**Band gaps of crystals of four elements**

We calculated the band gaps of 10 crystals of four elements with r2SCAN, running the calculations in GPAW 26.7.0. The table gathers the results. The structures used here were relaxed beforehand with PBEsol, another method. The mean atomic mass is listed for convenience. It is taken from the formula, not from the calculations.

| crystal | structure | mean atomic mass (u) | band gap (eV) |
|---|---|---|---|
| Mg2Mn3AlTe8 | R-3m | 90.09 | 0.000 |
| Sc6SiSnB | P-6 | 47.48 | 0.000 |
| KLaTi2O6 | Pmm2 | 36.97 | 2.308 |
| Mg4HfSiO8 | F-43m | 30.84 | 5.215 |
| TaNbV2Si4 | Pmmm | 61.01 | 0.000 |
| Mg2CrWO8 | Amm2 | 34.37 | 2.862 |
| Y2ScAlO6 | P4/mmm | 34.57 | 2.927 |
| KMgHBr2 | Pmmm | 44.84 | 4.813 |
| TiNb2VSi4 | Pmm2 | 49.62 | 0.000 |
| Zr2InCoNi | Cmmm | 82.98 | 0.000 |

Group the crystals by whether they contain oxygen. The 4 that do have a mean band gap of 3.328 eV, the others one of 0.802 eV. As a rough rule, crystals with a larger band gap tend to have a lower mean atomic mass. Not every pair follows this rule. KMgHBr2 has a larger band gap than Mg2CrWO8 (4.813 eV against 2.862 eV), yet its mean atomic mass is higher: 44.84 u against 34.37 u.